We calculated the density and mean nearest-neighbour distance of 8 crystals of three elements with MACE-MPA-0 as implemented in MACE 0.3.16, and the values are collected in the table. The mean atomic mass column was determined from the composition alone and did not depend on the calculations.

```
crystal  structure  density (g/cm³)  mean nearest-neighbour distance (Å)  mean atomic mass (u)
Nb2MnFe     P4/mmm              8.5                               2.6517                  74.1
Gd2SeO2     I4/mmm              7.6                               2.4720                  85.1
CdCoTe2      P-4m2              5.8                               2.6299                 106.6
NaAgO       P4/mmm              5.3                               2.4240                  49.0
Cr2NiO4     spinel              5.0                               1.9970                  32.4
MgGeO3      I4/mcm              4.9                               1.9472                  29.0
Ca4CdO5       Immm              4.2                               2.3969                  35.3
Y2PCl3      P4/mmm              3.1                               2.7093                  52.5
```

Crystals with a larger mean nearest-neighbour distance generally had a higher mean atomic mass, although the trend was not strict. The trend was broken by Y2PCl3 and Gd2SeO2: although the mean nearest-neighbour distance was larger for Y2PCl3 (2.7093 Å) than for Gd2SeO2 (2.4720 Å), the mean atomic mass of Y2PCl3 was lower, at 52.5 u against 85.1 u.